### A table of density, volume per atom and formation energy for crystals of space group Pmma

For this exercise we took 8 crystals of space group Pmma and calculated their density, volume per atom and formation energy with PET-MAD-S 1.6, using UPET. The results are in the table. Note for beginners: the mean atomic mass was obtained from the chemical formula alone, not from the calculations.

| crystal | mean atomic mass (u) | density (g/cm³) | volume per atom (Å³) | formation energy (eV/atom) |
|---|---|---|---|---|
| IrMo | 144.09 | 16.2 | 14.79 | -0.31 |
| PtMo | 145.52 | 16.0 | 15.11 | -0.34 |
| MgHfZn4 | 77.39 | 8.0 | 16.05 | -0.23 |
| HfTiSiGe | 81.77 | 8.2 | 16.62 | -0.45 |
| CdAu | 154.69 | 13.6 | 18.82 | -0.21 |
| CuAuSn2 | 124.48 | 9.9 | 20.92 | -0.03 |
| Si3Sn | 50.74 | 3.6 | 23.40 | 0.12 |
| Na2Mg2SbAs | 48.55 | 3.2 | 25.00 | -0.72 |

The volume per atom was largest for Na2Mg2SbAs at 25.00 Å³ and smallest for IrMo at 14.79 Å³. As a rule, a larger volume per atom went along with a lower density in this table. The rule was a tendency, and it had exceptions.

Not all crystals followed this. Compared with MgHfZn4, CdAu had a larger volume per atom, 18.82 Å³ against 16.05 Å³, and still a higher density, 13.6 g/cm³ against 8.0 g/cm³. Although CdAu had the larger volume per atom, it was the denser of the two. The reason was that its atoms were heavier on average: 154.69 u against 77.39 u for MgHfZn4. Density is the mean atomic mass divided by the volume per atom, so the heavier atoms more than made up for the extra room.